# Crystals of two elements, with calculated density of states near the Fermi level and volume per atom

The table lists 7 crystals of two elements with their density of states near the Fermi level and volume per atom. All values were calculated with r2SCAN in VASP 6.6.1.

\begin{tabular}{lrrr}
\hline
crystal & structure & DOS within 0.2 eV of the Fermi level (states/eV per atom) & volume per atom (Å³) \\
\hline
Al5Ag3 & P4/mmm & 0.326 & 16.5 \\
LiPb & CsCl type & 0.326 & 22.1 \\
BaSi2 & CdI2 type & 0.275 & 25.5 \\
LaSi2 & I4/mmm & 0.373 & 26.1 \\
TaIr2 & P6\_422 & 0.894 & 15.7 \\
Hf5Ta & P-62m & 1.012 & 21.5 \\
AuO2 & rutile & 0.277 & 11.9 \\
\hline
\end{tabular}

The volume per atom and the density of states near the Fermi level show no clear relation in this table.